# Computed volume per atom and density of crystals of three elements

The table gives volume per atom and density of 9 crystals of three elements. These are calculated values, obtained with GFN1-xTB in tblite 0.8.0. Mean atomic mass comes from the chemical formula, not from the calculations.

| crystal | volume per atom (Å³) | density (g/cm³) | mean atomic mass (u) |
|---|---|---|---|
| SiGe2Sn (Pm) | 25.23 | 4.8 | 73 |
| AlInP2 (R3m) | 23.79 | 3.6 | 51 |
| Ga2AsP (Pmc2_1) | 23.19 | 4.4 | 61 |
| GaAlAs2 (Pm) | 22.80 | 4.5 | 62 |
| Zr4Se5S3 (P1) | 22.23 | 5.3 | 71 |
| Cu3IBr2 (P-3m1) | 21.50 | 6.1 | 80 |
| Mo6SnS8 (R-3) | 18.74 | 5.6 | 63 |
| NbW3S8 (Cmcm) | 16.83 | 7.4 | 75 |
| Ti5CN4 (Immm) | 9.34 | 5.5 | 31 |

In most cases, a higher density goes with a smaller volume per atom. The trend fails for SiGe2Sn and Ga2AsP. Of the two, SiGe2Sn has the higher density, at 4.8 g/cm³ against 4.4 g/cm³. Yet its volume per atom of 25.23 Å³ is larger than the 23.19 Å³ of Ga2AsP. Why is SiGe2Sn denser than Ga2AsP despite more volume per atom? The mean atomic mass is higher: 73 u for SiGe2Sn, 61 u for Ga2AsP. Since density is mass per atom over volume per atom, the heavier atoms outweigh the extra volume. Compare also Cu3IBr2 with Ti5CN4. The density is higher for Cu3IBr2 (6.1 g/cm³) than for Ti5CN4 (5.5 g/cm³). The volume per atom does not follow. It is larger for Cu3IBr2 (21.50 Å³) than for Ti5CN4 (9.34 Å³). Cu3IBr2 is denser than Ti5CN4 although its atoms take up more room. The reason is atomic mass: 80 u on average for Cu3IBr2, against 31 u for Ti5CN4. Density is mean atomic mass over volume per atom.